Calculated elastic constant C11 and mean nearest-neighbour distance for crystals with the antifluorite structure

UPET was used to calculate elastic constant C11 and mean nearest-neighbour distance at the PET-OMAD-S level for 13 crystals with the antifluorite structure, and the table reports the values obtained.

```json
[
  {"crystal": "Na2Te", "C11 (GPa)": 30.9, "mean nearest-neighbour distance (Å)": 3.14},
  {"crystal": "Ir2P", "C11 (GPa)": 574.0, "mean nearest-neighbour distance (Å)": 2.40},
  {"crystal": "Ag2O", "C11 (GPa)": 134.9, "mean nearest-neighbour distance (Å)": 2.44},
  {"crystal": "Be2C", "C11 (GPa)": 549.0, "mean nearest-neighbour distance (Å)": 1.87},
  {"crystal": "In2Pt", "C11 (GPa)": 131.5, "mean nearest-neighbour distance (Å)": 2.76},
  {"crystal": "Cu2Pt", "C11 (GPa)": 129.4, "mean nearest-neighbour distance (Å)": 2.48},
  {"crystal": "In2Cd", "C11 (GPa)": 45.1, "mean nearest-neighbour distance (Å)": 2.96},
  {"crystal": "In2Rh", "C11 (GPa)": 138.9, "mean nearest-neighbour distance (Å)": 2.73},
  {"crystal": "Rb2Te", "C11 (GPa)": 21.1, "mean nearest-neighbour distance (Å)": 3.65},
  {"crystal": "Ga2Au", "C11 (GPa)": 93.0, "mean nearest-neighbour distance (Å)": 2.63},
  {"crystal": "Zn2Pb", "C11 (GPa)": 45.6, "mean nearest-neighbour distance (Å)": 2.81},
  {"crystal": "Ru2P", "C11 (GPa)": 446.6, "mean nearest-neighbour distance (Å)": 2.37},
  {"crystal": "Al2Pd", "C11 (GPa)": 170.7, "mean nearest-neighbour distance (Å)": 2.55}
]
```

Elastic constant C11 ranges from 21.1 GPa for Rb2Te to 574.0 GPa for Ir2P. Elastic constant C11 and mean nearest-neighbour distance tend to move in opposite directions in this table. In2Rh and Cu2Pt deviate from this tendency. In2Rh has the higher elastic constant C11 of the two (138.9 GPa against 129.4 GPa), yet its mean nearest-neighbour distance is larger than that of Cu2Pt (2.73 Å against 2.48 Å).